### Films that contain strontium and their ionisation energy, band gap and mean nearest-neighbour distance

For 12 films that contain strontium, the table gives the ionisation energy, band gap and mean nearest-neighbour distance. The calculations used r2SCAN as implemented in the unnamed code.

| crystal | crystal structure | film | ionisation energy (eV) | band gap (eV) | mean nearest-neighbour distance (Å) |
|---|---|---|---|---|---|
| Sr2NF(001) | Fd-3m | 5.3 Å | 2.32 | 0.851 | 2.48 |
| BaSrO2(11-20) | R-3m | 5.7 Å | 2.68 | 1.387 | 2.54 |
| SrS3(100) | Aea2 | 13.5 Å | 4.64 | 1.398 | 2.30 |
| Sr10N5Cl2F3(001) | – | 13 Å, Cl at the surface | 3.28 | 1.498 | 2.57 |
| SrSnS2(010) | P2_1/c | 11.7 Å | 4.07 | 2.020 | 2.68 |
| SrO2(100) | Cmcm | 12.9 Å | 4.27 | 2.933 | 1.82 |
| SrCaTi2O6(100) | I-42m | 10.9 Å | 6.52 | 3.014 | 1.98 |
| Sr2ZrTiO6(100) | I4/m | 8.5 Å | 6.26 | 3.360 | 2.05 |
| Sr2TiO4(100) | I4/mmm | 3.9 Å | 4.33 | 3.413 | 2.05 |
| SrN6(010) | Fddd | 11.5 Å | 5.84 | 3.918 | 1.38 |
| SrTa2O6(11-20) | P-31m | 10.6 Å | 7.96 | 4.689 | 1.97 |
| SrCl2(100) | Pnnm | 16.5 Å | 7.80 | 5.692 | 2.87 |

The band gap is largest for SrCl2(100) and smallest for Sr2NF(001). Crystals with a larger band gap mostly have a higher ionisation energy as well. An exception is SrSnS2(010). Its band gap is larger than that of SrS3(100) (2.020 eV against 1.398 eV), but its ionisation energy is lower: 4.07 eV against 4.64 eV.